**Surface energy and minimum direct gap of films that contain selenium**

The table below lists the surface energy and minimum direct gap of 8 films that contain selenium. All values were calculated with PBE in VASP 6.6.1.

<table>
<tr><th>crystal</th><th>crystal structure</th><th>film</th><th>surface energy (J/m²)</th><th>minimum direct gap (eV)</th></tr>
<tr><td>Zn2Hg3Te3Se2(11-20)</td><td>R3m</td><td>6.7 Å</td><td>0.13</td><td>0.978</td></tr>
<tr><td>Pb2SeS(110)</td><td>P4mm</td><td>15.3 Å</td><td>0.19</td><td>0.830</td></tr>
<tr><td>CdHgSeS(11-20)</td><td>R3m</td><td>8.6 Å</td><td>0.20</td><td>1.031</td></tr>
<tr><td>InCuSe2(100)</td><td>Pmn2_1</td><td>4.1 Å</td><td>0.21</td><td>0.510</td></tr>
<tr><td>In2SeS2(100)</td><td>C2</td><td>9.9 Å</td><td>0.25</td><td>0.951</td></tr>
<tr><td>Pb6SeS5(010)</td><td>C2/m</td><td>12.8 Å</td><td>0.28</td><td>1.149</td></tr>
<tr><td>Cd5Se2S3(11-20)</td><td>R-3m</td><td>4.0 Å</td><td>0.31</td><td>1.075</td></tr>
<tr><td>MgCd2SeS2(11-20)</td><td>P3m1</td><td>8.4 Å</td><td>0.37</td><td>1.978</td></tr>
</table>

As a rule, crystals with a larger minimum direct gap also have a higher surface energy, though the rule does not hold in every case. We can see an exception when we compare Zn2Hg3Te3Se2(11-20) with InCuSe2(100). Zn2Hg3Te3Se2(11-20) has the larger minimum direct gap (0.978 eV against 0.510 eV), and yet its surface energy of 0.13 J/m² is lower than the 0.21 J/m² of InCuSe2(100). Let us look at one more case that does not follow the pattern. For CdHgSeS(11-20) the minimum direct gap is 1.031 eV and for In2SeS2(100) it is 0.951 eV, so CdHgSeS(11-20) has the larger minimum direct gap. Even so, its surface energy of 0.20 J/m² is lower than the value of 0.25 J/m² for In2SeS2(100). Taking the mean surface energy over the 3 crystals that contain cadmium gives 0.29 J/m². For the remaining crystals, the mean is 0.21 J/m².